# Density, density of states near the Fermi level and minimum optical phonon frequency of crystals that contain selenium

Calculated values of the density, density of states near the Fermi level and minimum optical phonon frequency follow for 11 crystals that contain selenium. The method is PBEsol, and the program is VASP.

| crystal | density (g/cm³) | DOS within 0.2 eV of the Fermi level (states/eV per atom) | min. optical phonon at Γ (cm⁻¹) |
|---|---|---|---|
| ZnPbSe2 (R-3m) | 7.777 | 0.055 | 33.59 |
| Mg2ZnHgSe4 (P4mm) | 6.129 | 0.116 | -40.49 |
| CuSbSe2 (R-3m) | 6.930 | 0.241 | 45.97 |
| HgSnSe2 (P4/mmm) | 8.121 | 0.248 | 31.82 |
| GeSb2Se4 (R-3m) | 6.392 | 0.321 | 40.95 |
| ZnHgSe2 (R-3m) | 8.529 | 0.422 | -41.33 |
| Hg3SeS2 (P-3m1) | 9.711 | 0.427 | -101.07 |
| BaTaSe2 (P-6m2) | 7.567 | 0.495 | -45.50 |
| Ti2SeS (P-6m2) | 5.583 | 0.535 | 207.99 |
| Ni2SeS (P-6m2) | 6.883 | 0.630 | 96.34 |
| Co2SeS (P-6m2) | 7.352 | 0.858 | 91.92 |

Crystals with a higher minimum optical phonon frequency mostly have a lower density. Compare Co2SeS with Mg2ZnHgSe4: the minimum optical phonon frequency is 91.92 cm⁻¹ and -40.49 cm⁻¹, so Co2SeS has the higher minimum optical phonon frequency. The density of Co2SeS (7.352 g/cm³) is nevertheless higher than that of Mg2ZnHgSe4 (6.129 g/cm³). The same deviation also occurs for HgSnSe2 and BaTaSe2. With 31.82 cm⁻¹, HgSnSe2 has the higher minimum optical phonon frequency of the two (BaTaSe2: -45.50 cm⁻¹), yet its density of 8.121 g/cm³ is higher than the 7.567 g/cm³ of BaTaSe2. The table reports imaginary frequencies as negative values. A structure with at least one of them is not stable in the form shown.